The table lists density of states near the Fermi level and surface energy for 14 films that contain nitrogen. I calculated every value with PBE, running GPAW 26.7.0.

| crystal | crystal structure | film | DOS within 0.2 eV of the Fermi level (states/eV per atom) | surface energy (J/m²) |
|---|---|---|---|---|
| ZnSnN2(11-20) | P-6m2 | 5.5 Å | 0.323 | 0.900 |
| Ti2CN(11-20) | R-3m | 7.6 Å | 0.349 | 3.097 |
| Ti3CN2(001) | Immm | 18.2 Å | 0.381 | 2.579 |
| HfN(10-10) | NiAs type | 10.9 Å | 0.386 | 2.066 |
| Zr2TiN3(110) | I4/mmm | 6.8 Å | 0.396 | 1.293 |
| Ta2VCN2(010) | Amm2 | 18.1 Å | 0.508 | 3.288 |
| Zr2HfN3(10-10) | P-3m1 | 8.4 Å | 0.508 | 2.470 |
| Ti5C2N3(100) | C2/m | 8.7 Å | 0.514 | 3.847 |
| WN(11-20) | WC type | 14.4 Å | 0.525 | 1.690 |
| ZrHf3N4(100) | Imm2 | 6.3 Å | 0.599 | 2.452 |
| Ti2N(001) | I4_1/amd | 11.1 Å | 0.621 | 1.884 |
| NbVN2(11-20) | P-6m2 | 8.6 Å | 0.657 | 2.799 |
| Ti3MoN2(010) | Imm2 | 4.2 Å | 0.973 | 1.786 |
| Ru2N(11-20) | R-3m | 6.9 Å | 1.104 | 1.129 |

The highest density of states near the Fermi level belongs to Ru2N(11-20) (1.104 states/eV per atom), while ZnSnN2(11-20) has the lowest (0.323 states/eV per atom). I can't see any clear relation between the density of states near the Fermi level and the surface energy in this table. Zr2HfN3(10-10) and Ti5C2N3(100) have nearly the same density of states near the Fermi level (0.508 states/eV per atom and 0.514 states/eV per atom), but clearly different values of the surface energy: 2.470 J/m² against 3.847 J/m².